Films with (100) faces: calculated band gap, ionisation energy and electron affinity

For 14 films with (100) faces, the band gap, ionisation energy and electron affinity were calculated with LAK using VASP 6.6.1, and the results are collected in the table. All structures used here had first been relaxed with PBEsol.

| crystal | crystal structure | film | band gap (eV) | ionisation energy (eV) | electron affinity (eV) |
|---|---|---|---|---|---|
| ZrHfO4(100) | Pmmn | 7.1 Å | 4.09 | 6.2 | 2.072 |
| ZrO2(100) | P4_2/nmc | 3.6 Å | 4.14 | 6.5 | 2.330 |
| Al6SbAs2P3(100) | C2 | 18.0 Å | 1.34 | 5.6 | 4.233 |
| CaMnO3(100) | Pnma | 7.9 Å | 0.53 | 6.3 | 5.722 |
| ZrHfSe4(100) | I-4m2 | 10.5 Å | 0.92 | 6.0 | 5.114 |
| Zn5TeSeS3(100) | Imm2 | 7.9 Å | 2.10 | 5.3 | 3.209 |
| NaZnP(100) | P4/nmm | 12.0 Å | 1.37 | 4.0 | 2.586 |
| ScInO3(100) | C2/m | 11.5 Å | 2.59 | 6.4 | 3.849 |
| HfO2(100) | P4_2/nmc | 5.3 Å | 2.94 | 4.9 | 1.998 |
| Hf2SeO3(100) | – | 10 Å, Se at the surface | 1.30 | 6.0 | 4.652 |
| Mg2Ge3O8(100) | – | 10 Å, Mg at the surface | 4.02 | 5.9 | 1.913 |
| TiSiO4(100) | Cmmm | 12.5 Å | 1.80 | 8.0 | 6.240 |
| SiGeO4(100) | P2_1 | 4.4 Å | 5.07 | 8.8 | 3.698 |
| BaSeS3(100) | P2_1/m | 16.3 Å | 1.65 | 5.1 | 3.417 |

Across the table, the electron affinity was generally smaller for crystals whose band gap was larger. Against this tendency, ScInO3(100) had a larger band gap than NaZnP(100) (2.59 eV against 1.37 eV) but an electron affinity that was larger (3.849 eV against 2.586 eV). Another exception was found for SiGeO4(100) and HfO2(100). Although the band gap of SiGeO4(100) was larger (5.07 eV, compared with 2.94 eV for HfO2(100)), its electron affinity of 3.698 eV was larger than the 1.998 eV of HfO2(100). TiSiO4(100) gave the largest electron affinity of all the crystals listed (6.240 eV), and Mg2Ge3O8(100) gave the smallest electron affinity (1.913 eV).